# Calculated mean nearest-neighbour distance, surface energy and electron affinity of films that contain oxygen

Calculated with PBEsol in the unnamed code, the mean nearest-neighbour distance, surface energy and electron affinity of 12 films that contain oxygen are set out below.

\begin{tabular}{lrrrrr}
\hline
crystal & crystal structure & film & mean nearest-neighbour distance (Å) & surface energy (J/m²) & electron affinity (eV) \\
\hline
MoPbO4(001) & I4\_1/a & 6.0 Å & 1.89 & 0.243 & 4.065 \\
Bi2TeO2(101) & I4/mmm & 3.8 Å & 2.31 & 0.438 & 3.669 \\
TiWO4(100) & Imm2 & 6.0 Å & 1.83 & 0.633 & 3.962 \\
SiGeO4(010) & Cmmm & 6.1 Å & 1.78 & 0.892 & 5.441 \\
KLaHf2O6(100) & I-42m & 5.7 Å & 2.09 & 1.046 & 1.560 \\
NbAlO4(010) & Pnc2 & 4.6 Å & 1.76 & 1.201 & 4.843 \\
MgZnO2(11-20) & P3m1 & 8.2 Å & 1.92 & 1.236 & 3.604 \\
TiO2(100) & Pbcn & 11.3 Å & 1.84 & 1.312 & 5.282 \\
Sr2TaGaO6(100) & I4/m & 8.3 Å & 2.02 & 1.335 & 2.810 \\
Y2Hf2O7(010) & C2/m & 4.7 Å & 1.99 & 1.338 & 1.907 \\
ZrO2(100) & Pca2\_1 & 10.5 Å & 2.03 & 1.405 & 3.787 \\
TaGaO4(001) & P2/c & 7.4 Å & 1.90 & 1.535 & 3.913 \\
\hline
\end{tabular}

Of the crystals listed, SiGeO4(010) has the largest electron affinity (5.441 eV) and KLaHf2O6(100) the smallest electron affinity (1.560 eV). Crystals with a larger mean nearest-neighbour distance tend to have a smaller electron affinity. Compare Bi2TeO2(101) with Y2Hf2O7(010): the mean nearest-neighbour distance is 2.31 Å for Bi2TeO2(101) and 1.99 Å for Y2Hf2O7(010), so larger for Bi2TeO2(101), whereas the electron affinity of Bi2TeO2(101), 3.669 eV, is larger than that of Y2Hf2O7(010), 1.907 eV.